We calculate the density and mean nearest-neighbour distance of 15 crystals of space group Pnma that contain oxygen with PET-OMAD-S, running UPET, and collect the results in this table. Unlike the other columns, the mean atomic mass follows from the formula rather than from the calculations.

```
crystal   mean atomic mass (u)  density (g/cm³)  mean nearest-neighbour distance (Å)
Ba2SiO4                     52             5.54                               1.9299
LiCdPO4                     31             4.39                               1.7280
NaTaO3                      50             7.10                               2.0668
ScAlO3                      24             4.30                               1.9250
LiNbGeO5                    32             4.27                               1.7995
LiO                         11             2.35                               1.7503
Li2O                        10             2.18                               1.9447
ZrO2                        41             3.26                               1.9905
Na2O                        21             2.59                               2.3492
LaInO3                      60             7.05                               2.2157
Ta2PbO6                     74             9.21                               2.0151
InPO4                       35             4.65                               1.6340
PbCO3                       53             6.04                               1.5391
CdSeO3                      48             5.90                               1.8368
ZnGeO3                      37             6.62                               1.9187
```

The mean nearest-neighbour distance ranges from 1.5391 Å for PbCO3 to 2.3492 Å for Na2O. Across these crystals, the mean atomic mass and the mean nearest-neighbour distance do not relate in any obvious pattern. Ba2SiO4 and PbCO3 match closely in mean atomic mass (52 u against 53 u) and still differ clearly in mean nearest-neighbour distance (1.9299 Å against 1.5391 Å).